The volume per atom and density reported here for 15 crystals of space group Cmcm that contain germanium are calculated values. They were obtained with UPET, using PET-OMAD-S. The mean atomic mass is given for reference and is derived from the chemical formula alone.

| crystal | mean atomic mass (u) | volume per atom (Å³) | density (g/cm³) |
|---|---|---|---|
| Pt6Si2Ge | 144.36 | 15.6 | 15.318 |
| Pt3Ge2 | 146.10 | 15.9 | 15.222 |
| WSiGe | 94.85 | 14.1 | 11.133 |
| HfGe2 | 107.92 | 17.4 | 10.280 |
| NbGe2 | 79.39 | 16.2 | 8.120 |
| V3GeN | 47.89 | 11.5 | 6.903 |
| ZrTiGe | 70.57 | 17.8 | 6.567 |
| YGe3 | 76.70 | 20.0 | 6.370 |
| BaGe2Sn | 100.33 | 26.7 | 6.238 |
| YGe | 80.77 | 22.0 | 6.087 |
| BaGe | 104.98 | 31.9 | 5.466 |
| YAlGe | 62.84 | 19.8 | 5.271 |
| ScGe | 58.79 | 18.5 | 5.264 |
| SiGe2 | 57.78 | 21.7 | 4.420 |
| CaGe | 56.35 | 24.0 | 3.902 |

Where the volume per atom is larger, the density is mostly lower. One deviation from the trend is found when BaGe2Sn is compared with ScGe: with a larger volume per atom (26.7 Å³ against 18.5 Å³), BaGe2Sn nevertheless has a density that is higher (6.238 g/cm³ against 5.264 g/cm³). The atoms of BaGe2Sn are on average heavier than those of ScGe, at 100.33 u and 58.79 u respectively. For this reason BaGe2Sn is the denser of the two, although its volume per atom is larger. Of the crystals listed, BaGe has the largest volume per atom (31.9 Å³) and V3GeN the smallest volume per atom (11.5 Å³).